**Crystals that contain sulfur compared by Fermi velocities**

The table below lists the Fermi velocities of 7 crystals that contain sulfur, as calculated with rev-vdW-DF2 in VASP 6.6.1. Before these calculations, the structures were relaxed with PBE+D3(BJ). Note the difference in kind: the mean atomic mass comes from the formula, not from the calculations.

| crystal | structure | mean atomic mass (u) | mean Fermi velocity (×10⁵ m/s) |
|---|---|---|---|
| PtSeS | P3m1 | 102 | 4.12 |
| ReSeS | R3m | 99 | 3.55 |
| TaS2 | CdI2 type | 82 | 5.51 |
| TaS2 | R3m | 82 | 2.76 |
| InS | NiAs type | 73 | 7.34 |
| InS | P6_3/mmc | 73 | 5.39 |
| NbSeS | R3m | 68 | 2.31 |

Looking down the column for Fermi velocity, we find the highest value for InS (NiAs type) (7.34 ×10⁵ m/s) and the lowest for NbSeS (2.31 ×10⁵ m/s). The mean atomic mass and the Fermi velocity of these crystals do not appear to be related in any clear way. The mean Fermi velocity is 3.33 ×10⁵ m/s for the 3 crystals that contain selenium and 5.25 ×10⁵ m/s for the rest of the table.